**Point defects in crystals that contain tellurium: calculated maximum gap near the Fermi level and distance to the site's neighbours**

The maximum gap near the Fermi level and distance to the site's neighbours in this table belong to 10 point defects in crystals that contain tellurium and result from calculations with r2SCAN in VASP.

\begin{tabular}{lrrrr}
\hline
crystal & crystal structure & defect & max. gap near the Fermi level (eV) & mean distance to neighbours (Å) \\
\hline
LaTeCl & Pnma & 12.5\% Br & 1.318 & 3.5895 \\
PbTe & rock salt & Lu-doped, cell of 32 atoms & 1.209 & 3.1026 \\
ScSb3Te2Se4 & – & Ge-doped, sheet, cell of 20 atoms & 1.057 & 3.0003 \\
ZnCdTe2 & R3m & In-doped, cell of 28 atoms & 0.845 & 2.9532 \\
GaAgTe2 & I-42d & 12.5\% Hg & 0.654 & 2.8119 \\
In2HgTe4 & I-4 & 10\% Zr & 1.049 & 2.7781 \\
GeSb2Te2S2 & – & 12.5\% Sn, sheet & 0.388 & 2.7215 \\
Li3SbTe4 & P-43m & As-doped, cell of 32 atoms & 0.519 & 2.7202 \\
TiRuTe & half-Heusler & Se-doped, cell of 24 atoms & 1.006 & 2.5949 \\
ZnCu2SiTe4 & I-42m & As-doped, cell of 32 atoms & 0.430 & 2.3743 \\
\hline
\end{tabular}

Sort the table by maximum gap near the Fermi level, and the distance to the site's neighbours mostly increases along with it. Compare In2HgTe4 with 10% Zr and In-doped ZnCdTe2: the maximum gap near the Fermi level is 1.049 eV for In2HgTe4 with 10% Zr and 0.845 eV for In-doped ZnCdTe2, while the distance to the site's neighbours is 2.7781 Å and 2.9532 Å. So In2HgTe4 with 10% Zr has the larger maximum gap near the Fermi level but a smaller distance to the site's neighbours. Of all entries, LaTeCl with 12.5% Br shows the largest maximum gap near the Fermi level (1.318 eV) and GeSb2Te2S2 with 12.5% Sn the smallest (0.388 eV).